Calculated band gap, electron affinity and ionisation energy of single layers

The table lists the band gap, electron affinity and ionisation energy of 6 single layers, calculated with LAK in VASP. These calculations start from structures that had already been relaxed with PBE.

| crystal | band gap (eV) | electron affinity (eV) | ionisation energy (eV) |
|---|---|---|---|
| BiI3 | 3.019 | 3.827 | 6.8 |
| SbI3 | 2.506 | 3.844 | 6.3 |
| AsI3 | 2.500 | 3.924 | 6.4 |
| Sb2S3 | 1.649 | 3.994 | 5.6 |
| Sn2Se3S | 1.298 | 5.232 | 6.5 |
| Zr2Se3S | 1.016 | 5.133 | 6.1 |

Crystals with a larger band gap generally have a smaller electron affinity, though not without exception. The tendency does not hold for Sn2Se3S and Zr2Se3S. Although Sn2Se3S has a larger band gap (1.298 eV, against 1.016 eV for Zr2Se3S), its electron affinity of 5.232 eV is larger than the 5.133 eV of Zr2Se3S.